# Magnesium-doped crystals: maximum gap near the Fermi level, distance to the site's neighbours and substitution energy

The maximum gap near the Fermi level, distance to the site's neighbours and substitution energy shown here for 10 magnesium-doped crystals are calculated values. VASP 6.6.1 was used, with rev-vdW-DF2 as the method.

<table>
<tr><th>crystal</th><th>crystal structure</th><th>defect</th><th>max. gap near the Fermi level (eV)</th><th>mean distance to neighbours (Å)</th><th>substitution energy (eV)</th></tr>
<tr><td>LiHO</td><td>P4/nmm</td><td>Mg-doped, cell of 48 atoms</td><td>3.6</td><td>1.97</td><td>1.22</td></tr>
<tr><td>CdCl2</td><td>R-3m</td><td>Mg-doped, cell of 36 atoms</td><td>3.3</td><td>2.53</td><td>−2.44</td></tr>
<tr><td>Sc2Ge2S5</td><td>P-3m1</td><td>Mg-doped, cell of 36 atoms</td><td>1.0</td><td>2.72</td><td>2.43</td></tr>
<tr><td>Sb2S3</td><td>C2/m</td><td>Mg-doped, cell of 30 atoms</td><td>0.8</td><td>2.50</td><td>−1.50</td></tr>
<tr><td>Sc2Ge2Te5</td><td>P-3m1</td><td>Mg-doped, cell of 36 atoms</td><td>0.6</td><td>3.03</td><td>1.71</td></tr>
<tr><td>GeSb2S4</td><td>R3m</td><td>Mg-doped, cell of 28 atoms</td><td>0.4</td><td>2.66</td><td>−2.53</td></tr>
<tr><td>Li2CuAgH4O4</td><td>P2</td><td>Mg-doped, cell of 24 atoms</td><td>0.3</td><td>1.99</td><td>−0.28</td></tr>
<tr><td>GeSb2Te4</td><td>R3m</td><td>Mg-doped, cell of 28 atoms</td><td>0.3</td><td>2.98</td><td>−1.46</td></tr>
<tr><td>ZrSe2</td><td>CdI2 type</td><td>Mg-doped, cell of 27 atoms</td><td>0.2</td><td>2.72</td><td>2.69</td></tr>
<tr><td>BiSb3Se6</td><td>R3m</td><td>Mg-doped, cell of 30 atoms</td><td>0.2</td><td>2.80</td><td>−1.59</td></tr>
</table>

The distance to the site's neighbours cannot be told from the substitution energy here, since no clear relation between the two is found. Among the listed crystals, 4 contain antimony. Their mean substitution energy is −1.77 eV, against 0.89 eV for the others. For Mg-doped ZrSe2, a substitution energy of 2.69 eV is calculated, which is the highest in the table. The lowest substitution energy is that of Mg-doped GeSb2S4, −2.53 eV.